# Table of electron mean free path at 300 K and transverse speed of sound for a set of crystals with the Heusler structure

For this screening we calculated the electron mean free path at 300 K and transverse speed of sound of 12 crystals with the Heusler structure using PBEsol as implemented in the unnamed plane-wave code, and the results are collected in the table.

```
crystal,electron mean free path at 300 K (nm),transverse speed of sound (km/s)
TaNb2W,5.95,2.1
TiTaW2,4.95,2.1
IrWGe2,4.51,2.1
TiNbMo2,5.23,2.3
TaNbW2,15.79,2.3
YInCu2,9.27,2.3
TiTaRu2,4.19,2.6
ZrAlCu2,6.83,2.7
TiAlNi2,2.39,3.3
Al2CoCu,10.65,3.4
AlGaCo2,40.13,3.5
Li2TiAl,3.42,4.4
```

Across this set, knowing the transverse speed of sound of a crystal says little about its electron mean free path at 300 K. The mean transverse speed of sound is 3.5 km/s among the 5 crystals that contain aluminium and 2.3 km/s among the rest.